**Formation energy and bulk modulus in a set of crystals that contain tellurium**

Using Quantum ESPRESSO with PBE, the formation energy and bulk modulus of 6 crystals that contain tellurium were calculated, and they are listed in the following table.

```
crystal           formation energy (eV/atom)  bulk modulus (GPa)
BeTe (wurtzite)                      −0.3595                  57
Zn6Te4SeS (C222)                     −0.5251                  49
Y2Te2S (P-6m2)                       −1.5018                  48
Cd3TeSeS (P3m1)                      −0.5387                  42
InTe (rock salt)                     −0.3045                  41
K3NaTe2 (P-4m2)                      −0.9807                  15
```

The formation energy ranges from −1.5018 eV/atom for Y2Te2S to −0.3045 eV/atom for InTe. Comparing the formation energy with the bulk modulus across the table reveals no clear pattern.